We calculated the volume per atom and maximum zone-centre phonon frequency without LO shift for 13 crystals of space group I-4m2 with MACE-MPA-0 in MACE 0.3.16. The results are given in the table. We obtained the mean atomic mass from the formula of each crystal, not from the calculations.

| crystal | volume per atom (Å³) | mean atomic mass (u) | max. phonon at Γ, no LO shift (cm⁻¹) |
|---|---|---|---|
| Ga2GeTe4 | 28.120 | 103.21 | 154.24 |
| CdCo2O3 | 13.671 | 46.38 | 467.00 |
| AlNiAu | 17.026 | 94.21 | 238.81 |
| CaNiAuP2 | 16.820 | 71.54 | 350.50 |
| CeCuAgGe2 | 19.234 | 91.36 | 234.57 |
| LaFePtGe2 | 18.750 | 107.02 | 203.75 |
| Si9Ge | 20.679 | 32.54 | 417.32 |
| GeBiSbSe4 | 27.215 | 102.75 | 137.98 |
| ScNbO4 | 13.692 | 33.64 | 585.91 |
| Sc5Al2N7 | 13.363 | 26.91 | 666.98 |
| ErNbO4 | 15.012 | 54.03 | 643.03 |
| Al4GaAs3P2 | 22.318 | 46.44 | 398.73 |
| CdNiPCl | 20.328 | 59.38 | 361.21 |

The table showed a tendency for the maximum zone-centre phonon frequency without LO shift to be lower in crystals whose mean atomic mass was higher. This did not hold for ErNbO4 and Si9Ge. Although the mean atomic mass was higher for ErNbO4 (54.03 u) than for Si9Ge (32.54 u), the maximum zone-centre phonon frequency without LO shift of ErNbO4 (643.03 cm⁻¹) was higher than that of Si9Ge (417.32 cm⁻¹). For the 3 entries that contain oxygen, the mean maximum zone-centre phonon frequency without LO shift came to 565.31 cm⁻¹, whereas the other entries gave 316.41 cm⁻¹.